**Computed band gaps for a set of crystals that contain magnesium**

Listed below are the band gaps of 7 crystals that contain magnesium, as obtained from calculations at the revPBE+D3(BJ) level with Quantum ESPRESSO 7.5. Structural relaxation was carried out beforehand with a different method, PBE. The mean atomic mass given in the table is not a calculated quantity. It follows directly from the chemical formula.

| crystal | mean atomic mass (u) | band gap (eV) |
|---|---|---|
| MgAgSb (P4/nmm) | 84.6 | 0.00 |
| NaMgSb (P4/nmm) | 56.4 | 1.12 |
| MgTe2 (Pa-3) | 93.2 | 1.12 |
| KMgSb (P4/nmm) | 61.7 | 1.39 |
| Mg6Te5Se (P3m1) | 71.9 | 2.16 |
| Mg2SeS (P3m1) | 39.9 | 2.93 |
| Ca3MgF8 (Cmmm) | 24.7 | 6.80 |

On the whole, a higher mean atomic mass is accompanied by a smaller band gap. One departure from the trend concerns Mg6Te5Se and NaMgSb. With 71.9 u against 56.4 u, Mg6Te5Se has the higher mean atomic mass, but its band gap (2.16 eV) is larger than that of NaMgSb (1.12 eV). The 3 crystals that contain antimony have a mean band gap of 0.84 eV, compared with 3.25 eV for the remaining ones.